**Calculated electronic permittivity, mean nearest-neighbour distance and birefringence of crystals of three elements**

For 11 crystals of three elements, the table reports the electronic permittivity, mean nearest-neighbour distance and birefringence as calculated with r2SCAN+D3(BJ)-ATM in the unnamed code. The formula of each crystal fixes its mean atomic mass, so this column is not a calculated result.

```
crystal          structure  electronic relative permittivity  mean nearest-neighbour distance (Å)  birefringence, extraordinary less ordinary index  mean atomic mass (u)
Zn3BeTe4             P-43m                              7.58                                2.531                                              0.00                 89.44
ZnBeTe2              P-4m2                              7.36                                2.505                                              0.02                 82.40
ZnBe3Te4             P-43m                              7.14                                2.474                                              0.00                 75.35
SrTiO3    cubic perovskite                              5.63                                2.111                                              0.00                 36.70
TiSnO4              I4_1md                              5.35                                1.968                                              0.15                 38.43
BaTiO3                 R3m                              5.33                                2.055                                             -0.10                 46.64
AlAgO2            P6_3/mmc                              5.32                                1.961                                             -0.11                 41.71
BaZrO3    cubic perovskite                              4.48                                2.272                                              0.00                 55.31
LaAlO3                R-3c                              4.40                                2.023                                             -0.01                 42.78
ScAlO3                R-3c                              4.23                                1.907                                             -0.09                 23.99
Rb2PtCl6             Fm-3m                              3.20                                2.592                                              0.00                 64.30
```

In most pairs of crystals, the one with the higher mean atomic mass also has the larger mean nearest-neighbour distance. ZnBeTe2 runs against this trend. Its mean atomic mass is higher than that of Rb2PtCl6 (82.40 u against 64.30 u), yet its mean nearest-neighbour distance is smaller (2.505 Å against 2.592 Å). At 2.592 Å, the mean nearest-neighbour distance of Rb2PtCl6 is the largest in the table. The smallest mean nearest-neighbour distance belongs to ScAlO3, with 1.907 Å.